The table below lists the shear modulus, mean nearest-neighbour distance, Debye temperature and Poisson's ratio of 9 crystals of space group P-43m. All values were calculated with PET-MAD-S 1.6 in UPET.

| crystal | shear modulus (GPa) | mean nearest-neighbour distance (Å) | elastic Debye temperature (K) | Poisson's ratio |
|---|---|---|---|---|
| TaNbTl6Se8 | 5.98 | 2.7248 | 98.20 | 0.376 |
| Cu4IBr3 | 11.87 | 2.4752 | 173.16 | 0.391 |
| Zn3CdTe4 | 20.14 | 2.6782 | 201.05 | 0.304 |
| Ga3InAs4 | 35.92 | 2.4911 | 296.16 | 0.251 |
| Si5Sn3 | 36.42 | 2.4749 | 337.24 | 0.263 |
| InB3Sb4 | 44.82 | 2.3947 | 322.99 | 0.260 |
| Al3GaP4 | 47.88 | 2.3685 | 501.00 | 0.249 |
| GeSn4C3 | 51.78 | 2.2792 | 353.71 | 0.280 |
| LiZnN | 77.17 | 2.1273 | 613.93 | 0.211 |

At the two ends of the range in Poisson's ratio are Cu4IBr3, with 0.391, and LiZnN, with 0.211. In most cases, a higher Debye temperature goes together with a lower Poisson's ratio. GeSn4C3 is an exception to this trend: its Debye temperature is higher than that of Ga3InAs4 (353.71 K against 296.16 K), yet its Poisson's ratio is higher (0.280 against 0.251).